For 10 arsenic vacancies in crystals that contain phosphorus, the maximum shift of a host atom, defect formation energy and outward shift of the neighbours have been calculated with PET-OMat-S, using UPET 0.3.1. The results are collected in the table below.

\begin{tabular}{lrrrrr}
\hline
crystal & crystal structure & defect & max. shift of a host atom (Å) & defect formation energy (eV) & mean outward shift of neighbours (Å) \\
\hline
Al2Ga5As6P & R3m & As vacancy (site 1 of 6), cell of 41 atoms & 0.5 & 2.91 & -0.174 \\
Al2Ga3As3P2 & R3m & As vacancy (next to 4 Ga), cell of 29 atoms & 0.5 & 2.86 & -0.180 \\
In2AsP & R3m & As vacancy (site 2 of 2), cell of 31 atoms & 0.4 & 2.10 & -0.166 \\
In4As3P & R3m & As vacancy (site 2 of 3), cell of 31 atoms & 0.4 & 2.11 & -0.151 \\
Al3As2P & Cm & As vacancy (site 3 of 4), cell of 35 atoms & 0.3 & 3.65 & -0.169 \\
Al3GaAs2P2 & Pm & As vacancy (next to 4 Al), cell of 31 atoms & 0.3 & 3.59 & -0.168 \\
Al5GaAs2P4 & Cm & As vacancy (next to 2 Al and 2 Ga), cell of 35 atoms & 0.3 & 3.25 & -0.176 \\
GaIn5As5P & P3m1 & As vacancy (site 5 of 5), cell of 35 atoms & 0.2 & 2.04 & -0.204 \\
In3AsP2 & P3m1 & As vacancy, cell of 23 atoms & 0.2 & 2.08 & -0.152 \\
AlGa2AsP2 & P3m1 & As vacancy, cell of 23 atoms & 0.2 & 3.31 & -0.150 \\
\hline
\end{tabular}

At the upper end of the range, the As vacancy in Al3As2P reaches a defect formation energy of 3.65 eV. At the lower end stands the As vacancy in GaIn5As5P, with 2.04 eV. A comparison of outward shift of the neighbours and defect formation energy across the table reveals no clear trend. Although the outward shift of the neighbours of the As vacancy in In3AsP2 (−0.152 Å) is close to that of the As vacancy in AlGa2AsP2 (−0.150 Å), their defect formation energies differ markedly, at 2.08 eV and 3.31 eV. Taking separately the 4 crystals that contain indium, one obtains a mean defect formation energy of 2.08 eV. The other crystals give a mean of 3.26 eV. The defects treated here are neutral. The energies correspond to atoms exchanged with the pure elements.